For each of 6 crystals with the fluorite structure, we calculated the Poisson's ratio, elastic constant C12 and elastic constant C11 with PBE, using the unnamed plane-wave code.

| crystal | Poisson's ratio | C12 (GPa) | C11 (GPa) |
|---|---|---|---|
| CrH2 | 0.24 | 91.1 | 293 |
| NiSi2 | 0.35 | 126.8 | 181 |
| HgF2 | 0.44 | 61.4 | 135 |
| PbF2 | 0.35 | 48.7 | 102 |
| BaF2 | 0.31 | 37.2 | 87 |
| CdF2 | 0.37 | 58.3 | 164 |

In this set, a higher elastic constant C12 generally comes with a higher elastic constant C11, although the relation is not strict. The rule does not hold for every pair. Although NiSi2 has the higher elastic constant C12 (126.8 GPa, compared with 91.1 GPa for CrH2), its elastic constant C11 of 181 GPa is lower than the 293 GPa of CrH2. The highest elastic constant C12 in the table, 126.8 GPa, is found for NiSi2. At the other end, BaF2 has the lowest elastic constant C12, 37.2 GPa.